**Worked example: density and mean nearest-neighbour distance for crystals that contain boron**

The density and mean nearest-neighbour distance of 17 crystals that contain boron are given below. These values come from calculations with PBEsol in VASP 6.6.1. The mean atomic mass is not a calculated result. It follows directly from the chemical formula.

| crystal | structure | density (g/cm³) | mean nearest-neighbour distance (Å) | mean atomic mass (u) |
|---|---|---|---|---|
| Hf3Co2RuB3 | Amm2 | 12.2 | 2.32 | 87.43 |
| LuRuB | P-62m | 11.6 | 2.45 | 95.62 |
| LuCo4B | P6/mmm | 10.1 | 2.21 | 70.25 |
| Ag2BC | P-6m2 | 7.8 | 2.02 | 59.64 |
| MnWB8 | P2/m | 6.9 | 1.82 | 32.53 |
| In4B4As3PN4 | P3m1 | 5.8 | 1.83 | 50.89 |
| Ti6Ga2B | P-62m | 5.4 | 2.51 | 48.61 |
| YGa2BN4 | Pm | 5.4 | 1.79 | 36.90 |
| AlInBN3 | P3m1 | 5.1 | 1.76 | 32.44 |
| InBAsP | Pm | 5.1 | 2.19 | 57.88 |
| AlB3As2N2 | Cm | 4.5 | 1.77 | 29.66 |
| AlGaB2O6 | R-3 | 4.3 | 1.50 | 21.43 |
| YAlB2N4 | P3m1 | 4.2 | 1.71 | 24.19 |
| CaGeBP | P4/nmm | 3.6 | 2.23 | 38.62 |
| Al8BC5 | R-3m | 2.9 | 1.99 | 20.48 |
| Al5BO | C2 | 2.2 | 1.97 | 23.10 |
| KB3C5 | Amm2 | 1.7 | 1.63 | 14.62 |

Look at the column for the mean nearest-neighbour distance. Its largest entry, 2.51 Å, is that of Ti6Ga2B. Its smallest entry, 1.50 Å, is that of AlGaB2O6. Compare any two crystals in the table. In most cases, the one with the larger mean nearest-neighbour distance also has the higher mean atomic mass. An example against the trend is Al8BC5 compared with AlInBN3. With 1.99 Å against 1.76 Å, Al8BC5 has the larger mean nearest-neighbour distance. Its mean atomic mass, however, is lower: 20.48 u against 32.44 u. Likewise, Ti6Ga2B does not follow the tendency when set beside LuCo4B. Its mean nearest-neighbour distance of 2.51 Å is larger than the 2.21 Å of LuCo4B. Its mean atomic mass of 48.61 u is nevertheless lower than the 70.25 u of LuCo4B. The mean nearest-neighbour distance hardly separates Ag2BC from Al8BC5: 2.02 Å against 1.99 Å. The mean atomic mass separates them clearly: 59.64 u against 20.48 u.